### Calculated maximum zone-centre phonon frequency without LO shift, minimum optical phonon frequency and density of crystals that contain hydrogen

Below we give the maximum zone-centre phonon frequency without LO shift, minimum optical phonon frequency and density for 7 crystals that contain hydrogen, as calculated with PBEsol in the unnamed code. The mean atomic mass column reflects the composition only and is not a result of the calculations.

| crystal | max. phonon at Γ, no LO shift (cm⁻¹) | mean atomic mass (u) | min. optical phonon at Γ (cm⁻¹) | density (g/cm³) |
|---|---|---|---|---|
| Li4HN (I4_1/a) | 896.96 | 7 | 174.1 | 1.25 |
| MgH2SO5 (C2/c) | 3075.74 | 15 | 73.5 | 2.57 |
| KZnInH6 (P-6m2) | 1741.76 | 25 | -255.8 | 2.80 |
| MgH2SeO5 (C2/c) | 3059.99 | 21 | 63.6 | 3.18 |
| RbCuH2O2 (C2) | 3554.32 | 31 | -111.9 | 3.24 |
| Li2AgHF2 (P-3m1) | 973.19 | 27 | 41.3 | 4.46 |
| MgHgH3F (Amm2) | 1458.35 | 41 | -902.9 | 5.74 |

A higher mean atomic mass mostly goes with a lower minimum optical phonon frequency in this set. One exception is RbCuH2O2: its mean atomic mass is higher than that of KZnInH6 (31 u against 25 u), yet its minimum optical phonon frequency is higher (-111.9 cm⁻¹ against -255.8 cm⁻¹). The highest minimum optical phonon frequency belongs to Li4HN (174.1 cm⁻¹) and the lowest minimum optical phonon frequency to MgHgH3F (-902.9 cm⁻¹).

The table reports imaginary frequencies with a minus sign. A structure with such a frequency is not stable in the form we consider. These results say nothing about whether all the crystals can be made, and several of them are so far only hypothetical.